Below, 9 crystals that contain zirconium with their formation energy, mean nearest-neighbour distance and density, each value calculated at the PET-OMat-S level in UPET.

| crystal | formation energy (eV/atom) | mean nearest-neighbour distance (Å) | density (g/cm³) |
|---|---|---|---|
| Zr3Si2GeN8 (Pm) | -1.003 | 1.8633 | 4.294 |
| ZrHfSi4N6 (P3m1) | -0.656 | 1.9811 | 6.059 |
| Zr2TaC3 (I4/mmm) | -0.844 | 2.2668 | 8.939 |
| ZrPd6Si3Ge3 (P-6m2) | -0.383 | 2.5281 | 8.123 |
| Zr4SeS7 (R3m) | -1.528 | 2.5843 | 3.808 |
| ZrTiSiGe (Pm) | -0.751 | 2.5925 | 5.859 |
| ZrNi (Cmcm) | -0.476 | 2.6495 | 7.457 |
| BaSrZr2S6 (P-6m2) | -1.699 | 2.7359 | 3.930 |
| ZrGa3 (I4/mmm) | -0.469 | 2.8163 | 7.100 |

Crystals with a higher density tend to have a higher formation energy as well, though not without exceptions. Zr2TaC3 and ZrGa3 do not fit the tendency. The density of Zr2TaC3 is higher (8.939 g/cm³ against 7.100 g/cm³), while its formation energy is lower (-0.844 eV/atom against -0.469 eV/atom).

These results don't establish that all the crystals can be made. A few exist only on paper.